## Calculated net spin moment per atom, density of states near the Fermi level, mean nearest-neighbour distance and density across crystals that contain hafnium

We computed net spin moment per atom, density of states near the Fermi level, mean nearest-neighbour distance and density with PBEsol in the unnamed plane-wave code for 8 crystals that contain hafnium, and the table gives the results.

| crystal | structure | net moment per atom (μB) | DOS within 0.2 eV of the Fermi level (states/eV per atom) | mean nearest-neighbour distance (Å) | density (g/cm³) |
|---|---|---|---|---|---|
| HfVN2F2 | Pm | 0.167 | 0.4 | 1.970 | 6.720 |
| HfVN2 | R3m | 0.285 | 0.7 | 1.981 | 8.543 |
| HfCrN2 | P-6m2 | 0.423 | 0.5 | 2.124 | 10.823 |
| HfRuPb2O6 | P4/mmm | 0.122 | 0.4 | 2.156 | 10.052 |
| ZrHfV2N4 | P4/mmm | 0.233 | 0.7 | 2.161 | 8.629 |
| Hf2NbVN4 | C2/m | 0.048 | 0.4 | 2.163 | 10.996 |
| Hf2TiVN4 | I4/mmm | 0.148 | 0.6 | 2.169 | 10.255 |
| ZrHfCo4Ni4 | Cmmm | 0.614 | 1.0 | 2.382 | 9.531 |

The density of states near the Fermi level and the net spin moment per atom tend to go up together: where the density of states near the Fermi level is higher, the net spin moment per atom is mostly larger as well. The tendency does not hold for ZrHfV2N4 compared with HfCrN2. Although the density of states near the Fermi level of ZrHfV2N4 is higher, at 0.7 states/eV per atom against 0.5 states/eV per atom, its net spin moment per atom of 0.233 μB is smaller than the 0.423 μB of HfCrN2.